We calculate the band gaps of 14 crystals that contain germanium with HSE06, using VASP 6.6.1, and collect the values in the table below. A relaxation with PBEsol provides the crystal structures used here. The mean atomic mass is given by the formula and is not a calculated result.

\begin{tabular}{lrr}
\hline
crystal & mean atomic mass (u) & band gap (eV) \\
\hline
Cs2GeI6 (Fm-3m) & 122.21 & 0.000 \\
Ge2SnSe3 (P3m1) & 83.48 & 0.377 \\
CaSc2Ge2 (P4mm) & 55.05 & 0.750 \\
GePbTeSe (R3m) & 121.60 & 0.797 \\
SiGe9 (Imm2) & 68.18 & 0.887 \\
Si5Ge6Pb (C2) & 65.28 & 0.931 \\
Si3Ge2 (C2/m) & 45.90 & 0.995 \\
Si2Ge3 (R3m) & 54.81 & 1.008 \\
Si3Ge7 (R3m) & 59.27 & 1.084 \\
Si2GeC (I-42d) & 35.20 & 1.106 \\
MgGeH6 (R-3) & 12.87 & 1.403 \\
ZrHfGe2O8 (Amm2) & 45.25 & 2.600 \\
HfSiGeSnO8 (P2) & 43.83 & 4.180 \\
Si2GeSnO8 (Pm) & 31.29 & 4.203 \\
\hline
\end{tabular}

The band gap is largest for Si2GeSnO8, at 4.203 eV, and smallest for Cs2GeI6, at 0.000 eV. The table shows a general tendency for the band gap to decrease as the mean atomic mass increases, although not in every case. An exception is SiGe9: its mean atomic mass of 68.18 u is higher than that of CaSc2Ge2 (55.05 u), while its band gap of 0.887 eV is larger than that of CaSc2Ge2 (0.750 eV). For the crystals that contain oxygen, 3 in number, the mean band gap is 3.661 eV, while the remaining crystals average 0.849 eV.